The electron affinity and minimum direct gap given here for 13 films that contain selenium came from HSE06 calculations run in VASP 6.6.1. The crystal structures had been relaxed with PBEsol before these calculations.

| crystal | crystal structure | film | electron affinity (eV) | minimum direct gap (eV) |
|---|---|---|---|---|
| RbLiSe(100) | P4/nmm | 11.4 Å | 1.66 | 2.96 |
| Mg2SeS(010) | Pmmn | 16.0 Å | 2.71 | 3.22 |
| BaTiSe3(11-20) | P3m1 | 4.5 Å | 3.04 | 2.62 |
| Zn3Cd2Se2S3(11-20) | R3m | 4.0 Å | 3.14 | 3.49 |
| GaCuSeS(010) | Cc | 3.8 Å | 3.20 | 3.15 |
| Mg2Zn2TeSe3(11-20) | – | 8 Å, Te at the surface | 3.21 | 3.18 |
| ZnCd3Se2S2(010) | Cm | 10.3 Å | 3.78 | 2.73 |
| ZnCd3Se3S(010) | Cm | 10.4 Å | 3.82 | 2.55 |
| GaAgSe2(110) | I-42d | 6.3 Å | 4.22 | 2.16 |
| Si6SeO11(10-11) | – | 14 Å, Se at the surface | 4.31 | 2.52 |
| Ge3Se2O4(101) | – | 7 Å, Se at the surface | 4.35 | 1.58 |
| Te5Se(100) | C2 | 5.9 Å | 4.93 | 1.17 |
| V2SeO4(010) | – | 12 Å, Se at the surface | 5.13 | 1.94 |

In most pairs of crystals, the one with the larger minimum direct gap had the smaller electron affinity. An example that did not follow was Zn3Cd2Se2S3(11-20) against RbLiSe(100). The minimum direct gap was 3.49 eV for Zn3Cd2Se2S3(11-20) and 2.96 eV for RbLiSe(100), yet the electron affinity of Zn3Cd2Se2S3(11-20) (3.14 eV) was larger than that of RbLiSe(100) (1.66 eV). Averaged over the 5 crystals that contain sulfur, the minimum direct gap was 3.03 eV. For the remaining crystals the mean was 2.27 eV. The largest minimum direct gap in the table belonged to Zn3Cd2Se2S3(11-20) (3.49 eV), the smallest to Te5Se(100) (1.17 eV).